**Comparison of crystals that contain strontium by band gap, density and mean nearest-neighbour distance**

Runs with PBE in VASP 6.6.1 give the band gap, density and mean nearest-neighbour distance of 15 crystals that contain strontium shown below. Unlike the other values, the mean atomic mass follows directly from the formula.

| crystal | band gap (eV) | density (g/cm³) | mean atomic mass (u) | mean nearest-neighbour distance (Å) |
|---|---|---|---|---|
| SrZn2Sb2 (P-3m1) | 0.0 | 5.49 | 92.4 | 2.8598 |
| SrCaCu2Sb2 (P-3m1) | 0.0 | 5.48 | 83.1 | 2.8539 |
| Sr2H2BrCl (P4mm) | 4.1 | 3.81 | 48.8 | 2.7165 |
| Sr2Pd3PtAs4 (Cm) | 0.0 | 7.94 | 98.9 | 2.6834 |
| BaSrCuTeO2 (P4/mmm) | 0.0 | 5.74 | 74.7 | 2.5145 |
| Sr2PbO4 (Pbam) | 1.4 | 6.52 | 63.8 | 2.3171 |
| Sr2SnPbO6 (Fm-3m) | 0.0 | 6.70 | 59.7 | 2.2467 |
| BaSrZr2O6 (Pmn2_1) | 3.5 | 5.68 | 50.3 | 2.2217 |
| Sr7CaSn8O24 (Pm-3m) | 1.0 | 5.96 | 49.7 | 2.2216 |
| BaSrSnPbO6 (P3m1) | 1.6 | 5.59 | 64.7 | 2.2126 |
| Sr2ZrO4 (I4/mmm) | 3.2 | 4.96 | 47.2 | 2.1831 |
| Sr2HfTaO6 (P4/mcc) | 0.0 | 7.67 | 63.1 | 2.1700 |
| SrMgNb2Pb2O9 (P-3m1) | 2.8 | 7.09 | 57.1 | 2.1332 |
| SrMgTaAlO6 (F-43m) | 1.9 | 5.93 | 41.6 | 2.0727 |
| SrMgH4 (Cmc2_1) | 2.7 | 2.56 | 19.3 | 2.0090 |

The mean nearest-neighbour distance ranges from 2.0090 Å for SrMgH4 to 2.8598 Å for SrZn2Sb2. Across the table, mean atomic masses and mean nearest-neighbour distances mostly rise together. Compare BaSrSnPbO6 with Sr2H2BrCl: the mean atomic mass of BaSrSnPbO6 is higher at 64.7 u (against 48.8 u), but its mean nearest-neighbour distance of 2.2126 Å is smaller than the 2.7165 Å of Sr2H2BrCl.